Net spin moments per atom of crystals of three elements

For 16 crystals of three elements I computed the net spin moments per atom using PBE as implemented in SIESTA 5.4.2. The values are collected below. The mean atomic mass is not a result of the calculations. It follows directly from the formula.

| crystal | mean atomic mass (u) | net moment per atom (μB) |
|---|---|---|
| MnSn3Te4 (Pm-3m) | 115.18 | 0.0 |
| BaCrSb2 (I4/mmm) | 108.21 | 0.0 |
| Mn2ZnTe4 (spinel) | 97.95 | 1.1 |
| Fe2Ni9Pt (P-3m1) | 69.58 | 1.0 |
| La2NiS4 (I4/mmm) | 66.39 | 0.1 |
| Nb3Mn8Al (P3m1) | 62.10 | 0.1 |
| Fe8Co7Ni (P4/mmm) | 57.37 | 2.3 |
| BaV2C2 (P4mm) | 52.65 | 0.1 |
| CdCoO2 (Pmmm) | 50.84 | 0.0 |
| MgMnGe (P4/nmm) | 50.62 | 0.7 |
| SrMnSi2 (I4/mmm) | 49.68 | 0.5 |
| Al2Co2Cu (R-3m) | 47.08 | 0.5 |
| CoNiB (Fmmm) | 42.81 | 0.2 |
| VInO3 (R32) | 42.75 | 0.4 |
| TiCrB (P-62m) | 36.89 | 0.3 |
| TiV3O8 (Cm) | 27.39 | 0.2 |

Averaged over the 4 crystals that contain nickel, the net spin moment per atom is 0.9 μB. For the rest it is 0.3 μB. I see no clear relation between the net spin moment per atom and the mean atomic mass in this table.